Results for crystals that contain titanium, formation energy, minimum direct gap and volume per atom

For 12 crystals that contain titanium, formation energy, minimum direct gap and volume per atom were computed with PBE, using Quantum ESPRESSO 7.5, and are collected below. For reference, the mean atomic mass is read off the formula rather than calculated.

```
crystal         structure  formation energy (eV/atom)  minimum direct gap (eV)  volume per atom (Å³)  mean atomic mass (u)
SrTiO3             I4/mcm                     −3.1510                     1.94                12.195                 36.70
La2Ti3ZnO10         I-4m2                     −3.0044                     2.34                12.627                 40.42
BaCaTi2O6            Imm2                     −3.0816                     2.52                12.726                 36.91
SrSc2TiO6             R32                     −3.0900                     2.38                12.941                 32.14
HfTiO4              I-4m2                     −3.2770                     2.49                13.005                 48.39
Ba2SrTi3O9           Pmm2                     −3.1140                     2.41                13.061                 43.32
TiSnPb2O6           Fm-3m                     −1.7849                     2.56                13.236                 67.70
Mg2HfTiO6            Pmm2                     −2.7967                     3.12                13.651                 37.10
ZrTiPb2O6             R3m                     −2.3894                     2.84                13.851                 64.95
TiSO5                Pnma                     −2.0417                     2.22                14.157                 22.85
Ba2Ti2N3F3          P-4m2                     −2.1839                     1.39                14.208                 46.94
TiNiSi       half-Heusler                     −0.7546                     1.31                14.450                 44.88
```

Of all entries, TiNiSi comes out with the largest volume per atom (14.450 Å³) and SrTiO3 with the smallest volume per atom (12.195 Å³). Set side by side, formation energy and volume per atom mostly move in the same direction, a higher formation energy going with a larger volume per atom. An exception is La2Ti3ZnO10 against HfTiO4. Its formation energy is higher (−3.0044 eV/atom against −3.2770 eV/atom), yet its volume per atom is smaller (12.627 Å³ against 13.005 Å³). Averaged over the 3 crystals that contain strontium, the volume per atom is 12.732 Å³. The remaining crystals average 13.546 Å³. Not all of these crystals are known to be makeable, and calculations like these cannot tell. Some are paper crystals only.